Crystals that contain aluminium and their maximum atomic spin moments

Calculations with PBE+U in VASP 6.6.1 gave the maximum atomic spin moments of 6 crystals that contain aluminium. The table shows the results. The column for mean atomic mass does not come from the calculations. It is taken from the formula.

| crystal | mean atomic mass (u) | max. spin moment of an atom (μB) |
|---|---|---|
| Al2Co2Sb2O9 (Pbam) | 37.29 | 0.00 |
| Al2Ni2Bi2O9 (Pbam) | 48.89 | 1.26 |
| Cr2AlF9 (Cmcm) | 25.16 | 2.89 |
| Eu2Al10Os3 (P4/mbm) | 76.30 | 6.66 |
| Eu2Al8Fe (P4/mmm) | 52.33 | 6.67 |
| Gd2Al9Rh3 (Cmcm) | 61.86 | 6.93 |

Of all crystals here, Gd2Al9Rh3 has the largest maximum atomic spin moment, with 6.93 μB. At the other end is Al2Co2Sb2O9, with 0.00 μB. There is a trend between the maximum atomic spin moment and the mean atomic mass. Crystals with a larger maximum atomic spin moment mostly show a higher mean atomic mass. Cr2AlF9 and Al2Co2Sb2O9 break the pattern. The maximum atomic spin moment is 2.89 μB for Cr2AlF9 and 0.00 μB for Al2Co2Sb2O9. The mean atomic mass is 25.16 u for Cr2AlF9 and 37.29 u for Al2Co2Sb2O9, so that of Cr2AlF9 is lower.